# Computed defect formation energy, outward shift of the neighbours and maximum atomic spin moment, point defects in crystals that contain titanium

For 14 point defects in crystals that contain titanium, the defect formation energy, outward shift of the neighbours and maximum atomic spin moment below were calculated with PBE in the unnamed plane-wave code.

```
crystal        crystal structure                                                      defect  defect formation energy (eV)  mean outward shift of neighbours (Å)  max. spin moment of an atom (μB)
TiSiO4                        P2                  Ti vacancy (site 2 of 2), cell of 35 atoms                        16.663                                  −0.1                               0.7
Ti2CoIr                   P4/mmm                                Co vacancy, cell of 31 atoms                         1.309                                  −0.1                               1.2
TiFeB2                    Pmn2_1                         Fe-on-Ti antisite, cell of 32 atoms                         1.410                                   0.0                               1.8
TiMn2B6                     R-3m                                Mn vacancy, cell of 35 atoms                         1.265                                   0.0                               2.1
TiVZn6                    P4/mmm  V-on-Zn antisite (next to 4 Ti and 8 Zn), cell of 32 atoms                         0.660                                   0.0                               1.0
Ti6AgAu                    Fm-3m                         Ag-on-Ti antisite, cell of 32 atoms                         0.233                                   0.0                               0.2
TiVW2O8                     Immm                           V-on-W antisite, cell of 36 atoms                        −1.243                                   0.0                               1.5
ZrTiN2O                       Cc                   N vacancy (site 1 of 2), cell of 29 atoms                         3.155                                   0.1                               0.2
Ti3WO8                      Cmmm                  Ti vacancy (site 1 of 2), cell of 23 atoms                         4.555                                   0.2                               0.0
ZrHfTi2O8                    I-4                  Ti vacancy (site 1 of 2), cell of 23 atoms                        14.765                                   0.2                               0.6
HfTiO4                        Cm                  O vacancy (next to 3 Ti), cell of 35 atoms                         4.823                                   0.2                               0.2
Zr2HfTiSi4O16                 C2                  Si vacancy (site 1 of 3), cell of 23 atoms                        12.858                                   0.2                               0.6
TiO2                        C2/m                  Ti vacancy (5-fold site), cell of 35 atoms                         4.142                                   0.3                               0.4
Mg2TiO4                   spinel                                Ti vacancy, cell of 27 atoms                        15.599                                   0.3                               0.0
```

As a tendency, the maximum atomic spin moment is smaller where the outward shift of the neighbours is larger. The tendency does not hold for the Fe-on-Ti antisite in TiFeB2 against the Ti vacancy in TiSiO4. With an outward shift of the neighbours of 0.0 Å against −0.1 Å, the Fe-on-Ti antisite in TiFeB2 still has a maximum atomic spin moment of 1.8 μB, which is larger than the 0.7 μB of the Ti vacancy in TiSiO4. The mean maximum atomic spin moment is 0.5 μB among the 9 crystals that contain oxygen and 1.3 μB among the rest.

The defects are neutral, and their energies are for atoms exchanged with the pure elements.